This table covers 10 crystals of space group P4/mmm. The formation energy, degree of spin polarisation near the Fermi level and density of states near the Fermi level shown for each were calculated with PBEsol, with Quantum ESPRESSO 7.5 as the code.

```
crystal    formation energy (eV/atom)  degree of spin polarisation (%)  DOS within 0.2 eV of the Fermi level (states/eV per atom)
Co6PtRuC2                        0.23                             23.0                                                        1.3
Fe2PdRu                          0.17                             26.1                                                        1.5
Co7Cu                            0.07                             74.3                                                        1.1
CoCu5                            0.07                             49.9                                                        0.6
Mn3FeNi4                         0.04                             50.0                                                        0.8
Mn3NiO                          -0.14                             32.4                                                        1.2
Mn2GaNiN                        -0.37                              0.2                                                        0.6
La2VCoSe6                       -0.98                             68.8                                                        0.8
HfCrN2                          -1.24                             14.9                                                        0.3
La2TiMnO6                       -3.01                             40.5                                                        0.3
```

Of all the crystals listed, Co7Cu has the highest degree of spin polarisation near the Fermi level at 74.3 %, while Mn2GaNiN has the lowest at 0.2 %. For this set of crystals, knowing the density of states near the Fermi level tells us little about the degree of spin polarisation near the Fermi level. The 4 crystals that contain cobalt have a mean degree of spin polarisation near the Fermi level of 54.0 %, compared with 27.4 % for the others.